The following table brings together 15 palladium-doped crystals, with density of states near the Fermi level and substitution energy for each, as calculated with r2SCAN in the program VASP 6.6.1.

```
crystal      crystal structure                      defect  DOS within 0.4 eV of the Fermi level (states/eV per atom)  substitution energy (eV)
AlCu                      C2/m  Pd-doped, cell of 30 atoms                                                        0.2                      -1.3
NaPt3B                  P6/mmm  Pd-doped, cell of 30 atoms                                                        0.3                       0.2
GaInTe2                   R-3m  Pd-doped, cell of 28 atoms                                                        0.3                      -0.1
ThIr3B2                 P6/mmm  Pd-doped, cell of 36 atoms                                                        0.4                       0.6
Sr2AlGa3Au4               C222  Pd-doped, cell of 30 atoms                                                        0.4                      -0.2
LaInCu2                Heusler  Pd-doped, cell of 32 atoms                                                        0.4                      -0.7
SrNi2Ge               P6_3/mmc  Pd-doped, cell of 32 atoms                                                        0.6                      -0.4
AlPt3               Cu3Au type  Pd-doped, cell of 32 atoms                                                        0.6                       0.2
YIr2               cubic Laves  Pd-doped, cell of 24 atoms                                                        0.7                       0.1
FeNi3               Cu3Au type  Pd-doped, cell of 32 atoms                                                        0.7                       0.8
Fe                         bcc  Pd-doped, cell of 32 atoms                                                        0.7                      -0.3
Ru                         fcc  Pd-doped, cell of 27 atoms                                                        1.0                       0.2
TaNbRu6                 P4/mmm  Pd-doped, cell of 32 atoms                                                        1.0                      -0.4
Nb                         bcc  Pd-doped, cell of 32 atoms                                                        1.3                      -0.7
NiCu                    P4/mmm  Pd-doped, cell of 32 atoms                                                        1.4                      -0.2
```

The highest substitution energy in the table belongs to Pd-doped FeNi3, at 0.8 eV, while Pd-doped AlCu sits at the other end with -1.3 eV. Knowing the substitution energy of a crystal here says little about its density of states near the Fermi level, as the two do not follow each other in any clear way. These are neutral defects, and their energies are measured against the pure elements with which atoms are exchanged.